Let's look at 13 crystals that contain nitrogen. We use UPET with PET-OMAD-S to calculate their estimated Vickers hardness and Poisson's ratio, and the table sums them up.

| crystal | structure | estimated Vickers hardness (GPa) | Poisson's ratio |
|---|---|---|---|
| B3AsN2 | I-4m2 | 31.66 | 0.170 |
| B2PN | P-4m2 | 28.35 | 0.172 |
| B4As3N | P-43m | 20.47 | 0.189 |
| Si4GeCN8 | R3m | 20.96 | 0.230 |
| GaBN2 | P-4m2 | 25.50 | 0.231 |
| AlBN2 | Cm | 24.89 | 0.234 |
| Ge3Sn3N8 | P-6 | 7.67 | 0.241 |
| Al2GaP2N | Imm2 | 8.22 | 0.270 |
| AlGa3In2N6 | Cm | 12.12 | 0.288 |
| AlGa2As2N | I-4m2 | 6.30 | 0.296 |
| InAlN2 | R3m | 10.88 | 0.303 |
| Si4GeSnN8 | Pm | 11.83 | 0.310 |
| In3P2N | I-4m2 | 5.23 | 0.314 |

The Poisson's ratio runs from 0.170 for B3AsN2 up to 0.314 for In3P2N. If we compare any two crystals, the one with the higher Poisson's ratio most often has the lower estimated Vickers hardness. One exception shows up with Si4GeSnN8 and Ge3Sn3N8: Si4GeSnN8 has the higher Poisson's ratio (0.310 against 0.241), and still its estimated Vickers hardness is higher, 11.83 GPa against 7.67 GPa. We also see it for GaBN2 compared with B4As3N: GaBN2 has the higher Poisson's ratio, 0.231 to 0.189, while its estimated Vickers hardness of 25.50 GPa is higher than the 20.47 GPa we get for B4As3N. Averaging the Poisson's ratio over the 5 crystals that contain boron gives 0.199. Over the remaining crystals it gives 0.281.